**Young's modulus and bulk modulus across crystals that contain chlorine, computed values**

The table below lists the Young's modulus and bulk modulus of 9 crystals that contain chlorine, all calculated with SevenNet-l3i5 in SevenNet 0.13.0.

\begin{tabular}{lrrr}
\hline
crystal & structure & Young's modulus (GPa) & bulk modulus (GPa) \\
\hline
Y4AsClO4 & C2/m & 76.82 & 72.1 \\
Y4SbClO4 & C2/m & 65.00 & 70.8 \\
Zn2PCl & P-6m2 & 36.66 & 52.8 \\
BaCNClO & P2\_1/m & 35.39 & 29.5 \\
KCuCl2 & P4/mmm & 31.76 & 27.2 \\
Na2BrCl & P4/mmm & 29.44 & 21.0 \\
Ag2ClF & P4/mmm & 11.99 & 45.8 \\
Cs2MoCl6 & Fm-3m & 10.90 & 10.4 \\
Cs6IClO2 & P-6m2 & 9.29 & 13.9 \\
\hline
\end{tabular}

There is a tendency in the table: a higher Young's modulus mostly comes with a higher bulk modulus. An example that breaks the trend is KCuCl2, which has a higher Young's modulus than Ag2ClF (31.76 GPa and 11.99 GPa) but a bulk modulus that is lower (27.2 GPa and 45.8 GPa). In the bulk modulus column the two ends are Y4AsClO4 and Cs2MoCl6: Y4AsClO4 has the highest bulk modulus with 72.1 GPa, and Cs2MoCl6 the lowest bulk modulus with 10.4 GPa. A word of caution: whether each of these crystals can be made is not something these calculations show. Some exist only on paper.